### Point defects in crystals that contain gallium: defect formation energy and outward shift of the neighbours

Listed below are 13 point defects in crystals that contain gallium with their defect formation energy and outward shift of the neighbours, as obtained from PET-OMat-S+D3(BJ) calculations in UPET.

```
crystal      crystal structure                                                      defect  defect formation energy (eV)  mean outward shift of neighbours (Å)
AlGa3Sb4                  Pmm2                  Ga vacancy (site 2 of 2), cell of 31 atoms                          1.93                                -0.387
Ga5As4P                    R3m                  As vacancy (site 1 of 4), cell of 29 atoms                          2.93                                -0.296
Al2GaSb2As                Imm2                         Ga-on-Sb antisite, cell of 30 atoms                          1.70                                -0.144
Al3Ga2InAs6                 Pm                  As vacancy (site 5 of 6), cell of 23 atoms                          2.24                                -0.196
AlGaInP3                    C2                  In vacancy (site 2 of 2), cell of 35 atoms                          3.14                                 0.181
GaInSbAs                  Pmm2                         Sb-on-In antisite, cell of 32 atoms                          1.35                                 0.093
GaSBr                     Pmmn                                Br vacancy, cell of 23 atoms                          1.88                                 0.242
Ga6Te2Se3S                   –           Se vacancy (site 2 of 2), sheet, cell of 35 atoms                          2.78                                -0.242
Ga2InAsP2                   Cm                                In vacancy, cell of 35 atoms                          3.64                                -0.320
Al4GaP5                   Imm2           Ga-on-P antisite (next to 4 Al), cell of 30 atoms                          3.61                                 0.140
GaIn3TeSe3                P3m1                  Se vacancy (site 3 of 3), cell of 31 atoms                          2.36                                -0.321
Ga2SeS                   P-6m2  Se-on-Ga antisite (next to 1 Ga and 3 S), cell of 32 atoms                          2.48                                 0.169
Al4Ga2As3P3                 Pm           Ga-on-Al antisite (site 1 of 4), cell of 24 atoms                          0.31                                 0.007
```

The Ga vacancy in AlGa3Sb4 has the smallest outward shift of the neighbours in the table, at -0.387 Å. The largest outward shift of the neighbours, 0.242 Å, is found for the Br vacancy in GaSBr. In this set, the outward shift of the neighbours shows no clear dependence on the defect formation energy. The In vacancy in Ga2InAsP2 and the Ga-on-P antisite in Al4GaP5 have nearly the same defect formation energy (3.64 eV and 3.61 eV), but their outward shift of the neighbours differs clearly: -0.320 Å and 0.140 Å. Neutral defects only. The reference for exchanged atoms is the pure elements.